# Computed values for films that contain oxygen: mean nearest-neighbour distance, work function and net spin moment per atom

Calculations with PBE in VASP give the mean nearest-neighbour distance, work function and net spin moment per atom of the 14 films that contain oxygen listed in the table below.

```
crystal           crystal structure                     film  mean nearest-neighbour distance (Å)  work function (eV)  net moment per atom (μB)
LiCoO2(110)                  P4/mmm                    8.3 Å                                1.891               4.660                     0.587
CrAgO2(10-10)                  R-3m                    5.2 Å                                1.924               4.455                     0.738
Mg5Ni2O7(110)                     –  10 Å, Ni at the surface                                2.057               5.524                     0.286
V3Mn3Se2O10(100)                  –  10 Å, Se at the surface                                1.942               5.403                     0.675
TiCrO4(010)                    Cmmm                   13.0 Å                                1.881               6.005                     0.333
VWO4(010)                      Cmmm                   10.3 Å                                1.945               4.958                     0.370
Na2CuO2(010)                   Immm                    6.8 Å                                2.091               3.126                     0.149
MnO(110)                  rock salt                    6.3 Å                                2.081               3.436                     2.432
TiWO4(100)                     Imm2                    4.0 Å                                1.855               3.705                     0.313
Ti3SeO5(110)                      –  10 Å, Se at the surface                                1.998               5.491                     0.028
VO2(100)                   P4_2/mnm                   11.5 Å                                1.859               5.796                     0.333
PtRuO4(100)                    Cmmm                    9.7 Å                                1.962               6.239                     0.045
TiVO4(100)                    I-4m2                    5.7 Å                                1.849               4.757                     0.133
TiNbO4(100)                   I-4m2                    3.9 Å                                1.885               3.989                     0.000
```

Of all the crystals in the table, MnO(110) has the largest net spin moment per atom, 2.432 μB, and TiNbO4(100) the smallest, 0.000 μB. If one sorts the table by net spin moment per atom, the work function shows no clear pattern along the list.